Listed here are the outward shift of the neighbours and maximum shift of a host atom of 9 point defects in crystals that contain magnesium, each value calculated with MACE-MPA-0 in MACE 0.3.16.

```
crystal,crystal structure,defect,mean outward shift of neighbours (Å),max. shift of a host atom (Å)
Mg3Mn2O5,C2/m,"Mn-on-Mg antisite (site 2 of 2), cell of 30 atoms",0.1,0.1
MgZnO2,Pmn2_1,"Mg vacancy, cell of 31 atoms",0.3,0.5
MgZn3O4,Pm,"Zn vacancy (site 1 of 3), cell of 31 atoms",0.2,0.3
Mg2Al3GaO8,C2/m,"O vacancy (next to 2 Al, 1 Ga and 1 Mg), cell of 27 atoms",-0.1,0.8
Mg5ZnO6,Cm,"O vacancy (site 2 of 6), cell of 35 atoms",0.0,0.1
MgZnW2O8,P2,"Mg-on-W antisite (site 1 of 2), cell of 24 atoms",0.1,0.2
MgZn2CdO4,Pm,"O vacancy (site 4 of 4), cell of 31 atoms",-0.2,0.4
LiMg,Amm2,"Li vacancy, −1.5% biaxial strain in the (10-10) plane, cell of 31 atoms",0.0,0.1
Mg3CdTe4,P-43m,"Cd-on-Mg antisite, cell of 32 atoms",0.1,0.1
```

I see no clear relation between the outward shift of the neighbours and the maximum shift of a host atom in this table.